This entry holds the densities of states near the Fermi level of 12 crystals that contain germanium, as calculated with PW91 in SIESTA 5.4.2. Before these calculations, all structures were relaxed with PBEsol. Unlike the other columns, the mean atomic mass is taken from the formula rather than calculated.

| crystal | mean atomic mass (u) | DOS within 0.2 eV of the Fermi level (states/eV per atom) |
|---|---|---|
| NiPdGe (P4/nmm) | 79.2 | 0.17 |
| CoPtSiGe (Pmn2_1) | 88.7 | 0.23 |
| PdPtGe (Amm2) | 124.7 | 0.24 |
| NiPdGe2 (Pmc2_1) | 77.6 | 0.26 |
| Ni3PdSi2Ge2 (Pm) | 60.5 | 0.28 |
| Pd2SiGe (P2_1) | 78.4 | 0.30 |
| Ni4Si3Ge (R3) | 49.0 | 0.34 |
| Sr2Al2GaGe (Pmm2) | 61.9 | 0.34 |
| HfTiGe2 (Cmmm) | 92.9 | 0.44 |
| ZrTiSiGe (Pmmm) | 60.0 | 0.52 |
| TaGe2Pb (P-4m2) | 133.4 | 0.61 |
| CaNi2Ge2 (I4/mmm) | 60.5 | 0.61 |

Ni3PdSi2Ge2 and ZrTiSiGe have nearly the same mean atomic mass (60.5 u and 60.0 u), but their densities of states near the Fermi level differ clearly, 0.28 states/eV per atom against 0.52 states/eV per atom. In this table I see no clear relation between mean atomic mass and density of states near the Fermi level. Taking the 5 crystals that contain palladium separately, their mean density of states near the Fermi level comes to 0.25 states/eV per atom, while the others average 0.44 states/eV per atom.

These results say nothing about whether every one of these crystals can actually be made, and some are known only from calculations.